The table lists the calculated lattice parameter a and density of 8 crystals of space group P6/mmm that contain cobalt, obtained at the SevenNet-0 level with SevenNet. The mean atomic mass in the table was not a result of the calculations. It followed directly from the chemical formula.

| crystal | a (Å) | mean atomic mass (u) | density (g/cm³) |
|---|---|---|---|
| TaCo6Ge6 | 5.031 | 75 | 9.49 |
| HfCo6Ge6 | 5.055 | 74 | 9.32 |
| GdCo5 | 4.937 | 75 | 8.97 |
| CoSn | 5.293 | 89 | 8.61 |
| ZrCo6Ge6 | 5.062 | 68 | 8.44 |
| LaCo5 | 5.032 | 72 | 8.26 |
| MgCo6Ge6 | 5.075 | 63 | 7.88 |
| YCo5 | 4.930 | 64 | 7.67 |

Among these crystals, CoSn had the largest lattice parameter a, at 5.293 Å, and YCo5 the smallest, at 4.930 Å. The mean atomic masses did not follow the lattice parameters a in any evident way.